The table below lists shear modulus and volume per atom for 14 crystals that contain aluminium, calculated with GFN1-xTB in tblite 0.8.0. The mean atomic mass is not a calculated result. It follows from the formula.

```
crystal       structure  shear modulus (GPa)  mean atomic mass (u)  volume per atom (Å³)
Al3AsP2           I-4m2                   35                    36                21.464
Al2Ga2AsP3         Pmm2                   35                    45                22.025
Al4Ga3As3P4         R3m                   35                    48                22.045
Al4Ga2As4PN        C222                   31                    49                20.217
Al5GaAs5P            Pm                   30                    51                21.918
AlGa3SbP3           R3m                   31                    56                23.413
AlGa5As3P3           Pm                   32                    58                22.891
Al4Ga2InAs6P         Cm                   27                    60                22.634
GaAlAs2          Pmc2_1                   29                    62                22.790
AlGa3SbAsP2        Pmm2                   31                    62                23.724
Al2Ga4SbAs4P         C2                   28                    65                23.738
Al2Ga2SbAs3          C2                   25                    67                23.865
AlGa4InAs6           Cm                   27                    73                23.779
AlGa3SbAs3           Cm                   26                    73                24.566
```

The 10 entries that contain phosphorus have an average shear modulus of 32 GPa, compared with 27 GPa for all other entries. The table shows a tendency for shear modulus to be lower where mean atomic mass is higher. AlGa5As3P3 and Al4Ga2As4PN run against this tendency. AlGa5As3P3 has the higher mean atomic mass, 58 u against 49 u, yet its shear modulus is higher: 32 GPa against 31 GPa.